# Comparison of band gap and maximum zone-centre phonon frequency without LO shift across crystals of space group P3m1 that contain tellurium

Each row gives the calculated band gap and maximum zone-centre phonon frequency without LO shift for one of 8 crystals of space group P3m1 that contain tellurium. The calculations used LDA, run in SIESTA 5.4.2. The band gaps from LDA are, as a rule, smaller than measured ones.

| crystal | band gap (eV) | max. phonon at Γ, no LO shift (cm⁻¹) |
|---|---|---|
| W2Te2SeS | 0.2 | 396 |
| LiInTe2 | 0.0 | 392 |
| Ga2SiTe | 0.0 | 384 |
| AlCuTe2 | 0.0 | 371 |
| WMoTeSe3 | 0.6 | 344 |
| Mg3Te2Se | 1.9 | 313 |
| Pb3TeSeS | 0.4 | 201 |
| CdPbTe2 | 0.6 | 156 |

A higher maximum zone-centre phonon frequency without LO shift generally goes with a smaller band gap. The trend does not hold for W2Te2SeS against Ga2SiTe. Although W2Te2SeS has a higher maximum zone-centre phonon frequency without LO shift, 396 cm⁻¹ compared with 384 cm⁻¹, its band gap of 0.2 eV is larger than the 0.0 eV of Ga2SiTe. The highest maximum zone-centre phonon frequency without LO shift in the table belongs to W2Te2SeS (396 cm⁻¹), the lowest to CdPbTe2 (156 cm⁻¹).